### Gap between filled and empty levels and maximum atomic spin moment of point defects in crystals that contain silicon

For 10 point defects in crystals that contain silicon we calculated the gap between filled and empty levels and maximum atomic spin moment with mBJ in VASP, and the table collects those values. We took the structures as relaxed with PBEsol and then ran the calculations on them.

\begin{tabular}{lrrrr}
\hline
crystal & crystal structure & defect & gap between filled and empty levels (eV) & max. spin moment of an atom (μB) \\
\hline
BeSiP2 & R3m & Be vacancy, cell of 51 atoms & 0.000 & 0.00 \\
Al4SiO8 & C2/m & Al interstitial, cell of 27 atoms & 1.449 & 0.06 \\
Si3N4 & I-43d & N vacancy, cell of 27 atoms & 0.000 & 0.10 \\
SiGeN2O & Cm & Sb-doped, cell of 30 atoms & 1.601 & 0.24 \\
Si3Ge3N8 & R3 & Bi-doped, cell of 28 atoms & 0.559 & 0.26 \\
TiSi3O8 & Immm & F-doped, cell of 36 atoms & 0.000 & 0.41 \\
SiGe3O8 & Immm & 16.7\% B & 0.437 & 0.44 \\
SiO2 & P3\_121 & N-doped, cell of 27 atoms & 4.715 & 0.61 \\
Si4SeN4O & Cm & N interstitial, cell of 31 atoms & 3.094 & 0.61 \\
SnSiO4 & Cmmm & N-doped, cell of 24 atoms & 3.548 & 0.63 \\
\hline
\end{tabular}

The 7 crystals that contain oxygen have a mean gap between filled and empty levels of 2.121 eV, and the rest have one of 0.186 eV. A crystal with a larger maximum atomic spin moment here usually also has a larger gap between filled and empty levels, though it isn't a strict rule. If you compare F-doped TiSi3O8 with the Al interstitial in Al4SiO8, it goes against the trend. F-doped TiSi3O8 has the larger maximum atomic spin moment (0.41 μB against 0.06 μB), and still its gap between filled and empty levels (0.000 eV) is smaller than that of the Al interstitial in Al4SiO8 (1.449 eV).